# The surface energy and density of states near the Fermi level of films with (001) faces

Using SIESTA 5.4.2, the surface energy and density of states near the Fermi level of 8 films with (001) faces were calculated with PBEsol. The results are set out in the table below.

```
crystal      crystal structure    film  surface energy (J/m²)  DOS within 0.2 eV of the Fermi level (states/eV per atom)
CuAgSn(001)             I4/mmm  13.3 Å                  0.984                                                      0.442
TiNiSi(001)               Pnma  13.9 Å                  3.089                                                      0.693
MnSi(001)                P2_13   4.5 Å                  2.553                                                      0.633
ZrAgGe(001)             I4/mmm  14.3 Å                  1.711                                                      0.468
CoS2(001)                 Pa-3  10.8 Å                  0.666                                                      0.542
HfN(001)             rock salt   6.7 Å                  1.778                                                      0.274
CoRh(001)                 C2/m   4.3 Å                  2.893                                                      1.624
TiSi(001)                 Pnma  19.9 Å                  2.796                                                      0.586
```

As a rule, though not always, the crystals whose surface energy is higher are also those whose density of states near the Fermi level is higher. The tendency has exceptions. One is HfN(001), which has a higher surface energy than CoS2(001) (1.778 J/m² against 0.666 J/m²) but a density of states near the Fermi level of 0.274 states/eV per atom, lower than the 0.542 states/eV per atom of CoS2(001). Dividing the table into the 3 crystals that contain silicon and those that do not gives mean surface energy values of 2.813 J/m² and 1.606 J/m² respectively.